### Crystals of space group Pmm2: minimum optical phonon frequency, maximum zone-centre phonon frequency without LO shift and bulk modulus

The values of minimum optical phonon frequency, maximum zone-centre phonon frequency without LO shift and bulk modulus shown here for 12 crystals of space group Pmm2 were obtained from calculations with LDA, run in CP2K.

| crystal | min. optical phonon at Γ (cm⁻¹) | max. phonon at Γ, no LO shift (cm⁻¹) | bulk modulus (GPa) |
|---|---|---|---|
| GeSnTeSe | 29.5 | 164.2 | 45 |
| Cu3Ag3Sn2 | 57.6 | 193.4 | 118 |
| GaInSbAs | 47.2 | 231.2 | 57 |
| In4Sb3P | 37.0 | 299.6 | 51 |
| GaInSbP | 48.0 | 310.1 | 62 |
| AlGaIn2Bi2As2 | 30.6 | 310.1 | 52 |
| GaTlAsP | 47.0 | 320.2 | 66 |
| Al2GaInSb4 | 43.8 | 324.2 | 54 |
| GaInSbN | 83.6 | 551.7 | 80 |
| ZnSn3O4 | 65.1 | 561.7 | 36 |
| AlBSbAs | 84.2 | 567.9 | 84 |
| B4SbAsP2 | 140.9 | 746.8 | 146 |

The highest bulk modulus in the table belongs to B4SbAsP2 (146 GPa), the lowest to ZnSn3O4 (36 GPa). On the whole, minimum optical phonon frequency and bulk modulus rise together in this table: where the minimum optical phonon frequency is higher, the bulk modulus is mostly higher too. The comparison of ZnSn3O4 with GaTlAsP runs against the tendency: the minimum optical phonon frequency of ZnSn3O4 is higher (65.1 cm⁻¹ against 47.0 cm⁻¹), whereas its bulk modulus is lower (36 GPa against 66 GPa). The bulk modulus falls steadily along GaInSbN 80 GPa, GaInSbP 62 GPa, GaInSbAs 57 GPa, a series in which one element moves down its group of the periodic table.